Below are density, formation energy, lattice parameter a and minimum direct gap for 11 crystals with the half-Heusler structure. All numbers come from WC calculations run in GPAW.

```
crystal  density (g/cm³)  formation energy (eV/atom)  a (Å)  minimum direct gap (eV)
ZrCoBi            10.277                      -0.523   6.15                     1.74
ScPdSb             7.268                      -1.081   6.30                     1.17
NbRhSn             9.040                      -0.518   6.14                     0.91
ZrCoAs             7.753                      -0.943   5.78                     1.96
TiInAu             9.752                      -0.340   6.26                     0.76
NbRhPb            11.117                      -0.180   6.22                     1.01
HfInAu            12.436                      -0.465   6.40                     0.76
LiZnN              4.951                      -0.310   4.87                     0.62
ScPdP              5.787                      -1.084   5.94                     1.12
NbRhSi             7.396                      -0.662   5.86                     0.78
TiNiSi             5.299                      -0.815   5.53                     1.28
```

The lattice parameter a ranges from 4.87 Å for LiZnN to 6.40 Å for HfInAu. The density mostly follows the lattice parameter a: the larger the one, the higher the other, with some exceptions. Compare ScPdSb with ZrCoBi. The lattice parameter a of ScPdSb is 6.30 Å, that of ZrCoBi 6.15 Å, and yet the density of ScPdSb (7.268 g/cm³) is lower than that of ZrCoBi (10.277 g/cm³).